### Calculated maximum gap near the Fermi level and distance to the site's neighbours for point defects in crystals that contain germanium

For 7 point defects in crystals that contain germanium, the table gives the maximum gap near the Fermi level and distance to the site's neighbours calculated with PBEsol in VASP 6.6.1.

```
crystal,crystal structure,defect,max. gap near the Fermi level (eV),mean distance to neighbours (Å)
SiGeO4,Pmn2_1,6.25% N,1.658,1.85
In2Ge2O7,C2/m,"Sb-doped, cell of 33 atoms",1.579,1.93
Zr3Ge3N8,R-3m,16.7% Nb,1.175,1.97
Ge3PbO8,Immm,"Ga-doped, cell of 24 atoms",0.526,1.98
GeSn3O8,Cmmm,"In-doped, cell of 24 atoms",1.017,2.14
Si5Ge3,R3m,"Sb-doped, cell of 32 atoms",0.319,2.57
Si5GeSn2,P-42m,"In-doped, cell of 32 atoms",0.266,2.57
```

The 4 crystals that contain oxygen have a mean distance to the site's neighbours of 1.98 Å, the others one of 2.37 Å. Where the maximum gap near the Fermi level is larger, the distance to the site's neighbours tends to be smaller. Compared with Ga-doped Ge3PbO8, In-doped GeSn3O8 has the larger maximum gap near the Fermi level (1.017 eV against 0.526 eV), yet its distance to the site's neighbours, at 2.14 Å against 1.98 Å, is larger.